Mean nearest-neighbour distance and surface energy of films with (0001) faces

Here we look at 13 films with (0001) faces. Their mean nearest-neighbour distance and surface energy were calculated with PET-MAD-S 1.6 in UPET and are given in the table.

```
crystal	crystal structure	film	mean nearest-neighbour distance (Å)	surface energy (J/m²)
AlMoSi(0001)	P3_212	8.8 Å	2.562	2.3
GaP(0001)	R-3m	12.7 Å	2.335	1.5
Au(0001)	hcp	21.9 Å	2.903	0.7
PtIr3(0001)	P6_3/mmc	4.5 Å	2.641	2.1
ZrCu2P2(0001)	P-3m1	6.1 Å	2.311	0.9
Ni3Sn(0001)	P6_3/mmc	8.5 Å	2.519	1.6
TiW2(0001)	CdI2 type	16.5 Å	2.656	4.0
TaSiGe(0001)	P3_212	4.4 Å	2.563	2.0
AlInTe3(0001)	R-3	6.5 Å	2.771	0.1
RhRu2(0001)	CdI2 type	13.2 Å	2.620	2.9
Na3P(0001)	P6_3/mmc	8.8 Å	2.889	0.4
ThCd3(0001)	P6_3/mmc	9.8 Å	3.066	1.1
Zr(0001)	hcp	12.9 Å	3.102	1.8
```

- The surface energy spans from 0.1 J/m² for AlInTe3(0001) to 4.0 J/m² for TiW2(0001).
- Sorting by surface energy leaves the mean nearest-neighbour distance without a clear pattern.
- Taking only the 3 crystals that contain phosphorus, we get a mean surface energy of 0.9 J/m². The other crystals give 1.9 J/m².